## Calculated density and lattice parameter b for crystals of space group Cm that contain carbon

We calculated the density and lattice parameter b of 7 crystals of space group Cm that contain carbon with vdW-DF-cx, using SIESTA. The results are shown in the table below. The mean atomic mass is not a result of the calculations. It follows directly from the chemical formula.

```
crystal    mean atomic mass (u)  density (g/cm³)  b (Å)
Ge2Sn3C                      86            5.713  4.100
LaYC2I2                      84            5.427  3.951
Ge2Pb3C                     130            7.698  4.239
Si6SnC                       37            3.297  3.719
Zr2Hf2CN3                    74           10.273  3.236
Si3Ge2C                      40            3.807  3.658
Si6GeC                       32            2.937  3.683
```

There is a tendency in the table: where the lattice parameter b is larger, the mean atomic mass is usually higher as well. It is a tendency, not a strict law, so some crystals may not follow it. One exception is given by Si6SnC and Zr2Hf2CN3, with values of lattice parameter b of 3.719 Å and 3.236 Å and values of mean atomic mass of 37 u and 74 u. Here the crystal with the larger lattice parameter b, Si6SnC, has the lower mean atomic mass.

Among these crystals, the lattice parameter b is largest for Ge2Pb3C, where it reaches 4.239 Å. It is smallest for Zr2Hf2CN3, at 3.236 Å. Taking the mean lattice parameter b over the 4 crystals that contain germanium gives 3.920 Å. For the remaining crystals, the mean is 3.635 Å.